# Calculated maximum shift of a host atom and defect formation energy of selenium interstitials

Calculations with MACE-MPA-0 in MACE give the maximum shift of a host atom and defect formation energy of the 20 selenium interstitials listed in the table below.

| crystal | crystal structure | defect | max. shift of a host atom (Å) | defect formation energy (eV) |
|---|---|---|---|---|
| Y4TeSe2 | R-3m | Se interstitial, cell of 29 atoms | 0.1 | -3.010 |
| GaCu2BSe4 | I-4 | Se interstitial, cell of 33 atoms | 0.8 | 2.242 |
| Tl3AsSe3 | R3m | Se interstitial, cell of 29 atoms | 0.9 | 0.583 |
| GaCuSeS | I2_12_12_1 | Se interstitial, cell of 33 atoms | 0.9 | 2.410 |
| Zn2SeS | Cm | Se interstitial, cell of 25 atoms | 1.0 | 2.360 |
| MgZnSe2 | R-3m | Se interstitial, cell of 29 atoms | 1.1 | 1.922 |
| Pb4Se3S | P4/mmm | Se interstitial, cell of 33 atoms | 1.1 | 1.317 |
| Zn2TeSe | P3m1 | Se interstitial, +3% biaxial strain in the (0001) plane, cell of 37 atoms | 1.1 | 1.683 |
| BeSe | zinc blende | Se interstitial, cell of 33 atoms | 1.1 | 5.537 |
| BaSc2Se4O12 | P-1 | Se interstitial, cell of 39 atoms | 1.2 | 2.166 |
| LiGaSe2 | R3m | Se interstitial, cell of 29 atoms | 1.2 | 1.038 |
| MgSc2Se4 | spinel | Se interstitial, cell of 29 atoms | 1.2 | 0.986 |
| InCuSe2 | P-4m2 | Se interstitial, cell of 33 atoms | 1.3 | 1.323 |
| Zn3Cd3SeS5 | Cm | Se interstitial, cell of 25 atoms | 1.3 | 1.488 |
| Zn4CdSe4S | R3m | Se interstitial, cell of 31 atoms | 1.3 | 1.522 |
| Zn6SeS5 | P3m1 | Se interstitial, cell of 37 atoms | 1.4 | 2.461 |
| FeSe2 | Pnnm | Se interstitial, cell of 25 atoms | 1.7 | 3.625 |
| TiSe | Pnma | Se interstitial, cell of 33 atoms | 2.0 | 5.368 |
| CdSnTeSe | R3m | Se interstitial, cell of 29 atoms | 2.1 | 0.983 |
| Na3AlGeSe | Ima2 | Se interstitial, cell of 25 atoms | 3.1 | -1.319 |

In this set of crystals, knowing the defect formation energy tells us little about the maximum shift of a host atom. The two show no clear connection. Among the 3 crystals that contain tellurium, the mean defect formation energy is -0.115 eV. The remaining crystals have a mean of 2.061 eV. Of all the crystals in the table, the Se interstitial in BeSe has the highest defect formation energy, 5.537 eV, and the Se interstitial in Y4TeSe2 the lowest, -3.010 eV. The defects are neutral, and their energies are for atoms exchanged with the pure elements.